Using MACE with MACE-MPA-0, we computed the bulk modulus and density of 8 crystals that contain palladium. The results are listed in the table.

```
crystal      structure  bulk modulus (GPa)  density (g/cm³)
FePd2Pt3          Pmmm                 209            15.72
PdPt5Si5Ge          Pm                 172            12.19
Ni5Pd2Pt          Cmmm                 195            11.41
NiPd2PtGe4          Pm                 123             9.90
Co10AgPd3           Pm                 175             9.58
Co5NiPd             Cm                 193             9.33
LaNi2Pd3          Cmmm                 119             9.20
NiPdH4S2O10        P-1                  34             3.26
```

FePd2Pt3 came out with the highest bulk modulus, 209 GPa, and NiPdH4S2O10 with the lowest bulk modulus, 34 GPa. I found that a higher density usually went together with a higher bulk modulus. The trend was broken by PdPt5Si5Ge and Co5NiPd: although the density of PdPt5Si5Ge (12.19 g/cm³) was higher than that of Co5NiPd (9.33 g/cm³), its bulk modulus (172 GPa) was lower than that of Co5NiPd (193 GPa). Calculations like these said nothing about whether the crystals can all be made. Some of them have never been more than paper structures.